Computed effective electron mass and minimum direct gap for a set of crystals of three elements

For 9 crystals of three elements, the effective electron mass and minimum direct gap were computed with PW91. The program used was GPAW. The table summarises the results. The geometry of each crystal was fixed in advance by a relaxation with PBEsol. Only the mean atomic mass is not a calculated quantity here, as it follows from the formula.

| crystal | structure | mean atomic mass (u) | electron mass (mₑ) | minimum direct gap (eV) |
|---|---|---|---|---|
| LiYTe2 | R-3m | 87.8 | 0.37 | 2.0 |
| Ti2N2O | Cmc2_1 | 27.9 | 0.93 | 2.2 |
| Al2SiO5 | Pnnm | 20.3 | 0.91 | 5.0 |
| HfZnO3 | R3c | 58.4 | 0.40 | 3.7 |
| Pb2SeS | P3m1 | 131.4 | 0.28 | 1.2 |
| SnSiO4 | P2_1 | 35.1 | 0.60 | 3.2 |
| AlNO4 | P3_221 | 17.5 | 0.57 | 5.8 |
| Zn4SeS3 | P-43m | 54.6 | 0.16 | 1.9 |
| Li2CuCl3 | P-3m1 | 30.6 | 0.42 | 2.3 |

Of the crystals in the table, AlNO4 has the largest minimum direct gap, 5.8 eV, and Pb2SeS has the smallest, 1.2 eV. There is a general tendency for the minimum direct gap to be smaller where the mean atomic mass is higher. The trend does not hold for HfZnO3 and Ti2N2O. Although the mean atomic mass of HfZnO3 is higher (58.4 u compared with 27.9 u), its minimum direct gap of 3.7 eV is larger than the 2.2 eV of Ti2N2O.